Band gap and formation energy of crystals of space group Cm that contain selenium

The table lists band gap and formation energy for 14 crystals of space group Cm that contain selenium, calculated with r2SCAN+D3(BJ) in GPAW 26.7.0.

| crystal | band gap (eV) | formation energy (eV/atom) |
|---|---|---|
| ZrHfSe2S2 | 0.94 | -1.735 |
| ZrHf2Te3Se2S | 0.00 | -1.334 |
| Mo4Se5S3 | 0.98 | -0.875 |
| HfPt2TeSeS4 | 0.00 | -0.804 |
| TiPtTe2Se2 | 0.00 | -0.745 |
| ReMo2Se3S3 | 0.00 | -0.707 |
| W4TeSe4S3 | 0.97 | -0.688 |
| Ga2Se3S2 | 1.31 | -0.457 |
| Sn6Se11S | 0.96 | -0.456 |
| W4Te3Se5 | 1.01 | -0.418 |
| Pt4Te3Se4S | 0.00 | -0.414 |
| Re4Se5S3 | 0.00 | -0.355 |
| Sb4Te3Se3 | 0.25 | -0.212 |
| Sb4Te5Se | 0.26 | -0.144 |

The 3 crystals that contain platinum have a mean band gap of 0.00 eV. The others average 0.61 eV. No clear link between band gap and formation energy appears in these data.